# The distance to the site's neighbours and change in volume per atom of point defects in crystals that contain nickel from calculation

I calculated the distance to the site's neighbours and change in volume per atom of 8 point defects in crystals that contain nickel with PET-OMat-S, using UPET, and collect the results in the table below.

| crystal | crystal structure | defect | mean distance to neighbours (Å) | change in volume (%) |
|---|---|---|---|---|
| CoNiCu2 | Cm | 16.7% Pt | 2.5740 | 2.14 |
| Ti2CoNiSi8 | Cmmm | Zr-doped, cell of 24 atoms | 2.7300 | 1.83 |
| TiNiSi | Pnma | 25% Ga | 2.5398 | 1.81 |
| FeNi3 | Cu3Au type | Re-doped, cell of 32 atoms | 2.5332 | 1.22 |
| Co3Ni2Si10 | C2/m | Mn-doped, cell of 30 atoms | 2.3292 | 0.51 |
| MnFeCo3Ni3 | P-4m2 | 8.33% Cu | 2.5057 | 0.34 |
| FeNi6Pt | P4/mmm | Ir-doped, cell of 32 atoms | 2.5506 | −0.23 |
| Cr3NiSb4 | P-3m1 | 6.25% As | 2.5956 | −1.26 |

I see no systematic connection between the change in volume per atom and the distance to the site's neighbours in these data. The change in volume per atom ranges from −1.26 % for Cr3NiSb4 with 6.25% As to 2.14 % for CoNiCu2 with 16.7% Pt. Although the distance to the site's neighbours is almost equal for TiNiSi with 25% Ga (2.5398 Å) and Ir-doped FeNi6Pt (2.5506 Å), the change in volume per atom is 1.81 % for the former and −0.23 % for the latter.